# Calculated Poisson's ratio, transverse speed of sound and longitudinal speed of sound of crystals of three elements

Given below: Poisson's ratio, transverse speed of sound and longitudinal speed of sound of 8 crystals of three elements. All values were calculated with PET-OMat-S, using UPET.

```
crystal           Poisson's ratio  transverse speed of sound (km/s)  longitudinal speed of sound (km/s)
Na4PdPt (R-3m)              0.341                              1.36                               2.773
YNiIr (Imma)                0.322                              2.34                               4.564
NaLiS2 (C2/m)               0.239                              2.84                               4.844
Al2CoCu7 (Pm)               0.346                              2.45                               5.045
La2FeO4 (I4/mmm)            0.321                              2.65                               5.163
Ni3IrSi4 (Cc)               0.327                              2.98                               5.868
Sc3AlC (Pm-3m)              0.177                              5.06                               8.077
TaSi7C8 (P3m1)              0.260                              5.09                               8.943
```

The Poisson's ratio is highest for Al2CoCu7 (0.346) and lowest for Sc3AlC (0.177). In most cases, the crystal with the higher transverse speed of sound has the lower Poisson's ratio. An exception: the transverse speed of sound of Ni3IrSi4 is higher than that of La2FeO4 (2.98 km/s against 2.65 km/s), but its Poisson's ratio is higher (0.327 against 0.321). Sc3AlC and TaSi7C8 have nearly the same transverse speed of sound (5.06 km/s and 5.09 km/s) but clearly different Poisson's ratios: 0.177 and 0.260.